# Computed volume per atom and net spin moment per atom for a set of crystals that contain zinc

For 8 crystals that contain zinc, the volume per atom and net spin moment per atom were calculated with PBE+U, using VASP 6.6.1. The results are given in the table below.

| crystal | structure | volume per atom (Å³) | net moment per atom (μB) |
|---|---|---|---|
| EuZn3Sn8 | I4_1/amd | 27.01 | 0.00 |
| Rb2Zn2Fe4O7 | P4_2/mnm | 14.51 | 0.00 |
| EuZn10Cd | I4_1/amd | 17.09 | 0.00 |
| Zn3Fe8NiO16 | Pmm2 | 11.10 | 0.07 |
| Zn2Cr3FeO8 | C2/m | 10.92 | 0.14 |
| Zn4CoO5 | P3m1 | 12.39 | 0.30 |
| Mn2ZnCu3F12 | Cmmm | 12.64 | 0.72 |
| Gd11Zn9Pd4 | Cmmm | 23.02 | 3.42 |

Of the crystals in the table, EuZn3Sn8 has the largest volume per atom, at 27.01 Å³, and Zn2Cr3FeO8 has the smallest, at 10.92 Å³. There is no clear connection between the net spin moment per atom and the volume per atom of these crystals. Of the crystals in the table, 4 contain oxygen. Their mean volume per atom is 12.23 Å³, while the remaining crystals average 19.94 Å³.

The calculations do not establish that every crystal here can be made, and a few exist only on paper.